Below are the density and volume per atom of 7 crystals of two elements. None of these numbers are measured. They come from BLYP calculations done in the unnamed plane-wave code. Unlike the other columns, the mean atomic mass does not depend on the calculations. It is given by the formula.

| crystal | structure | mean atomic mass (u) | density (g/cm³) | volume per atom (Å³) |
|---|---|---|---|---|
| NiO | rock salt | 37.35 | 6.32 | 9.8 |
| NbC | rock salt | 52.46 | 7.46 | 11.7 |
| LuN | rock salt | 94.49 | 11.24 | 14.0 |
| TiAl | CsCl type | 37.42 | 3.74 | 16.6 |
| BeSe | zinc blende | 43.99 | 4.06 | 18.0 |
| NaCl | rock salt | 29.22 | 2.03 | 23.9 |
| PbTe | CsCl type | 167.40 | 7.92 | 35.1 |

On the whole, the density rises along with the mean atomic mass: where the mean atomic mass is higher, the density is usually higher too. TiAl and NiO are a case where the trend breaks. Although TiAl has the higher mean atomic mass, at 37.42 u versus 37.35 u, its density is lower, at 3.74 g/cm³ versus 6.32 g/cm³. Heavier atoms do not make TiAl denser here, because they take up more room than those of NiO: 16.6 Å³ per atom against 9.8 Å³. Density is mean atomic mass over volume per atom, and in this case the larger volume wins out. Of all the entries, LuN comes out with the highest density (11.24 g/cm³) and NaCl with the lowest (2.03 g/cm³).